Net spin moment per atom, density of states near the Fermi level and work function for films with (110) faces

9 films with (110) faces, net spin moment per atom, density of states near the Fermi level and work function. All values calculated with WC in SIESTA. The calculations use structures relaxed earlier with PBEsol.

| crystal | crystal structure | film | net moment per atom (μB) | DOS within 0.2 eV of the Fermi level (states/eV per atom) | work function (eV) |
|---|---|---|---|---|---|
| Ni3Pd(110) | Pmmm | 6.2 Å | 0.64 | 1.79 | 4.997 |
| NiPt(110) | P4/mmm | 5.7 Å | 0.56 | 1.70 | 5.302 |
| CoNi(110) | P4/mmm | 5.1 Å | 1.26 | 1.57 | 4.669 |
| Fe2Ni3Pt(110) | P4/mmm | 5.4 Å | 1.36 | 1.21 | 4.630 |
| Fe3Si(110) | Fm-3m | 3.9 Å | 1.69 | 1.09 | 4.617 |
| FePt(110) | P4/mmm | 9.5 Å | 1.70 | 0.84 | 4.810 |
| Fe2PdPt(110) | Pmmm | 6.5 Å | 1.72 | 0.83 | 4.862 |
| AlFeCo2(110) | Heusler | 6.0 Å | 1.23 | 0.81 | 4.649 |
| MnNi(110) | CsCl type | 12.2 Å | 2.18 | 0.61 | 4.497 |

The net spin moment per atom of MnNi(110), 2.18 μB, is the largest in the table. That of NiPt(110), 0.56 μB, is the smallest. Density of states near the Fermi level and net spin moment per atom tend to move in opposite directions: where density of states near the Fermi level is higher, net spin moment per atom is mostly smaller. One exception: Fe3Si(110), with density of states near the Fermi level 1.09 states/eV per atom, has a net spin moment per atom of 1.69 μB, while AlFeCo2(110), with density of states near the Fermi level 0.81 states/eV per atom, has 1.23 μB. So Fe3Si(110) has the higher density of states near the Fermi level but its net spin moment per atom is larger.